This table collects the calculated density of states near the Fermi level and mean nearest-neighbour distance of 10 crystals that contain boron. Quantum ESPRESSO serves for all calculations, which use vdW-DF3-opt2.

| crystal | DOS within 0.2 eV of the Fermi level (states/eV per atom) | mean nearest-neighbour distance (Å) |
|---|---|---|
| AlB2 (P6/mmm) | 0.13 | 1.953 |
| MgB2 (P6/mmm) | 0.23 | 2.011 |
| BP (NiAs type) | 0.28 | 2.184 |
| TaB2 (I4_1/amd) | 0.30 | 1.992 |
| VB (Cmcm) | 0.31 | 2.006 |
| NbB2 (I4_1/amd) | 0.34 | 1.999 |
| V3B2 (P4/mbm) | 0.37 | 2.079 |
| BP (rock salt) | 0.38 | 2.166 |
| MoB2 (I4_1/amd) | 0.44 | 1.981 |
| MoB (Cmcm) | 0.45 | 2.080 |

With 0.45 states/eV per atom, MoB reaches the highest density of states near the Fermi level of the set. AlB2 marks the other end with 0.13 states/eV per atom. The entries do not reveal a consistent dependence of the density of states near the Fermi level on the mean nearest-neighbour distance.